### Crystals that contain calcium: band gap, formation energy, mean nearest-neighbour distance and refractive index

The unnamed code was used to calculate the band gap, formation energy, mean nearest-neighbour distance and refractive index of 15 crystals that contain calcium with r2SCAN, and the results were entered in the table.

| crystal | structure | band gap (eV) | formation energy (eV/atom) | mean nearest-neighbour distance (Å) | long-wavelength refractive index |
|---|---|---|---|---|---|
| Ca2PH3O6 | P-62m | 2.064 | -2.1096 | 1.40 | 1.727 |
| CaMgC4 | Cmmm | 2.277 | 0.0414 | 1.61 | 1.908 |
| Ca4LiB3N6 | Im-3m | 2.731 | -1.3449 | 1.74 | 2.023 |
| CaSb2O6 | P-31m | 3.663 | -2.0695 | 2.04 | 1.833 |
| Ca2MgN2 | Cc | 1.377 | -0.8562 | 2.18 | 2.447 |
| CaCu2SiSeS3 | Cm | 1.834 | -0.9683 | 2.26 | 2.521 |
| BaCaW2S8 | I-4 | 1.465 | -1.1575 | 2.35 | 2.373 |
| BaSr3CaO5 | Cm | 3.106 | -2.9352 | 2.48 | 1.903 |
| Sr4CaO5 | I4/m | 3.869 | -3.0081 | 2.49 | 1.877 |
| Ca4Cl5F3 | Pm | 5.454 | -3.2255 | 2.51 | 1.687 |
| Ca2MgS3 | Cc | 4.037 | -1.9772 | 2.55 | 1.886 |
| Ca2MgSe3 | Cc | 3.498 | -1.8173 | 2.67 | 1.965 |
| Ca2MgTe3 | Cc | 3.247 | -1.4346 | 2.89 | 2.064 |
| SrCa2As2 | P-3m1 | 1.911 | -1.4072 | 2.99 | 2.535 |
| CsCaBr3 | P6_3/mmc | 4.814 | -2.3401 | 3.09 | 1.666 |

The highest refractive index was calculated for SrCa2As2, at 2.535, and the lowest refractive index for CsCaBr3, at 1.666. Crystals with a higher refractive index tended to have a higher formation energy as well. The tendency did not hold for SrCa2As2 and CaMgC4. With a higher refractive index (2.535 against 1.908), SrCa2As2 nevertheless had the lower formation energy of the two (-1.4072 eV/atom against 0.0414 eV/atom). With a refractive index of 1.908, CaMgC4 was close to Ca2MgS3 (1.886), but its formation energy of 0.0414 eV/atom differed clearly from the -1.9772 eV/atom of Ca2MgS3.